**Films that contain zinc: electron affinity, ionisation energy and band gap**

We calculated the electron affinity, ionisation energy and band gap of 13 films that contain zinc with PBEsol. The calculations used CP2K 2026.2. The table gives the results. All geometries had been optimized with r2SCAN before this work.

\begin{tabular}{lrrrrr}
\hline
crystal & crystal structure & film & electron affinity (eV) & ionisation energy (eV) & band gap (eV) \\
\hline
Zn4SeS3(11-20) & P3m1 & 3.8 Å & 3.20 & 6.270 & 3.065 \\
Zn3TeSeS(100) & Imm2 & 4.0 Å & 3.33 & 5.212 & 1.878 \\
MgZn4S5(11-20) & R3m & 3.9 Å & 3.28 & 6.333 & 3.052 \\
MgZnO2(11-20) & R3m & 6.5 Å & 3.72 & 5.579 & 1.860 \\
ZnSe(10-10) & P6\_3mc & 10.4 Å & 4.23 & 5.621 & 1.393 \\
MgZnTe2(11-20) & P3m1 & 8.8 Å & 3.38 & 5.596 & 2.219 \\
MgZn2O3(010) & Imm2 & 14.5 Å & 4.77 & 6.253 & 1.488 \\
InGaZnO4(11-20) & R3m & 8.3 Å & 4.80 & 6.098 & 1.299 \\
ZnSi2SnO6(001) & C2/c & 10.2 Å & 3.21 & 6.030 & 2.823 \\
Zn2CdO3(110) & I4/mmm & 9.0 Å & 4.82 & 5.011 & 0.189 \\
ZnCd2Hg3Te3S3(010) & Cm & 6.5 Å & 4.35 & 5.309 & 0.960 \\
Zn3SeS2(11-20) & P3m1 & 5.8 Å & 3.67 & 5.900 & 2.232 \\
CaZn2P2(11-20) & P-3m1 & 4.0 Å & 2.98 & 4.670 & 1.694 \\
\hline
\end{tabular}

Zn4SeS3(11-20) has the largest band gap, 3.065 eV. Zn2CdO3(110) has the smallest band gap, 0.189 eV. Crystals with a larger electron affinity tend to have a smaller band gap. An exception is Zn3SeS2(11-20). Its electron affinity of 3.67 eV is larger than the 2.98 eV of CaZn2P2(11-20). Its band gap of 2.232 eV is larger than the 1.694 eV of CaZn2P2(11-20). Compare Zn3TeSeS(100) and MgZn4S5(11-20). Their electron affinities, 3.33 eV and 3.28 eV, are almost equal. Their band gaps, 1.878 eV and 3.052 eV, are clearly different.